The table lists effective electron mass, effective hole mass, band gap and mean nearest-neighbour distance for 12 crystals of space group P-1. I calculated all values with PBEsol in VASP 6.6.1.

| crystal | electron mass (mₑ) | hole mass (mₑ) | band gap (eV) | mean nearest-neighbour distance (Å) |
|---|---|---|---|---|
| CsSb2Se4 | 0.534 | 0.6 | 0.800 | 2.7127 |
| Ba4ZrHf3S12 | 0.275 | 0.3 | 1.046 | 2.6264 |
| Li4Sc2BiSbS8 | 0.833 | 0.5 | 1.094 | 2.6158 |
| Zr7P4O8 | 1.094 | 1.0 | 0.458 | 2.1933 |
| La4LuSc3O12 | 1.355 | 1.1 | 3.790 | 2.1530 |
| Rb4SiO4 | 0.417 | 4.3 | 2.721 | 2.1313 |
| ZrHf3O8 | 1.362 | 2.6 | 3.810 | 2.0698 |
| YNbO4 | 1.624 | 1.9 | 3.241 | 1.9812 |
| Hf2SiGeO8 | 0.734 | 2.0 | 2.802 | 1.8591 |
| SiGe2SnO8 | 0.257 | 1.3 | 1.779 | 1.8454 |
| ScV2GaO8 | 2.361 | 2.5 | 1.949 | 1.8092 |
| Al2SiO5 | 0.404 | 2.4 | 5.530 | 1.7253 |

Where the mean nearest-neighbour distance is larger, the effective hole mass is mostly smaller. Compare Rb4SiO4 and SiGe2SnO8. The mean nearest-neighbour distance of Rb4SiO4 is larger (2.1313 Å against 1.8454 Å), but its effective hole mass, 4.3 mₑ, is larger than that of SiGe2SnO8, 1.3 mₑ. CsSb2Se4 has the largest mean nearest-neighbour distance in the table, 2.7127 Å. Al2SiO5 has the smallest, 1.7253 Å. Compare La4LuSc3O12 and Rb4SiO4: mean nearest-neighbour distance 2.1530 Å and 2.1313 Å, nearly equal. Effective hole mass 1.1 mₑ and 4.3 mₑ, clearly apart.